## Crystals that contain aluminium and their computed basal-plane lattice thermal conductivity at 300 K and effective hole mass

For 11 crystals that contain aluminium, the following table gives the basal-plane lattice thermal conductivity at 300 K and effective hole mass. These values come from calculations with r2SCAN, carried out in the unnamed plane-wave code. These calculations cannot tell us whether each of the crystals can be made, and some of them have so far existed only on paper.

```
crystal             basal-plane lattice thermal conductivity at 300 K (W/(m K))  hole mass (mₑ)
AlGaIn2Sb4 (P-4m2)                                                           16            0.08
Al4CdAs4Se (R3m)                                                             21            0.30
AlGa4Sb5 (R3m)                                                               34            0.08
Al5SbAsP3 (R3m)                                                              42            0.29
Al3GaIn2P6 (P3m1)                                                            44            0.35
Al6SbP5 (P3m1)                                                               52            0.29
AlIn4N5 (R3m)                                                                54            0.13
Al3Ga3AsP5 (P3m1)                                                            55            0.36
Al6As5P (P3m1)                                                               67            0.35
AlGa2In2N5 (I-4m2)                                                           96            0.33
ScAl5N6 (P3m1)                                                              141            1.44
```

Averaged over the 3 crystals that contain nitrogen, the effective hole mass comes to 0.63 mₑ. The remaining crystals give a mean of 0.26 mₑ. On the whole, the effective hole mass and the basal-plane lattice thermal conductivity at 300 K rise together: where the effective hole mass is larger, the basal-plane lattice thermal conductivity at 300 K is mostly higher too, with some exceptions. Compare Al4CdAs4Se with AlIn4N5: Al4CdAs4Se has the larger effective hole mass, 0.30 mₑ against 0.13 mₑ, while its basal-plane lattice thermal conductivity at 300 K of 21 W/(m K) is lower than the 54 W/(m K) of AlIn4N5.